Table of minimum optical phonon frequency, bulk modulus, shear modulus and density of states near the Fermi level for crystals that contain gallium

The table below gives the minimum optical phonon frequency, bulk modulus, shear modulus and density of states near the Fermi level of 8 crystals that contain gallium, as calculated with PBEsol in VASP.

| crystal | structure | min. optical phonon at Γ (cm⁻¹) | bulk modulus (GPa) | shear modulus (GPa) | DOS within 0.2 eV of the Fermi level (states/eV per atom) |
|---|---|---|---|---|---|
| KMg2Ga | F-43m | 85.4 | 24.17 | 8.2 | 0.6 |
| GaSb2AsP2 | Imm2 | 48.1 | 59.28 | 27.0 | 0.3 |
| LaGa3Pt | I4mm | 64.5 | 99.79 | 38.2 | 0.5 |
| GaNi2Bi | Pmc2_1 | 57.5 | 112.22 | 40.4 | 0.3 |
| ScGaNi2 | Heusler | 130.8 | 147.85 | 54.4 | 0.6 |
| AlGaNi2 | Heusler | 161.3 | 176.64 | 62.3 | 0.4 |
| AlGaRu2 | P4/mmm | 147.0 | 225.52 | 111.6 | 0.8 |
| Ta3Ga2 | P4/mbm | 81.8 | 201.94 | 120.1 | 0.3 |

Crystals with a higher shear modulus tend, on the whole, to have a higher bulk modulus as well. The tendency does not hold for Ta3Ga2 and AlGaRu2. With a shear modulus of 120.1 GPa, Ta3Ga2 lies above AlGaRu2 at 111.6 GPa, yet the bulk modulus of Ta3Ga2 is lower, with 201.94 GPa against 225.52 GPa.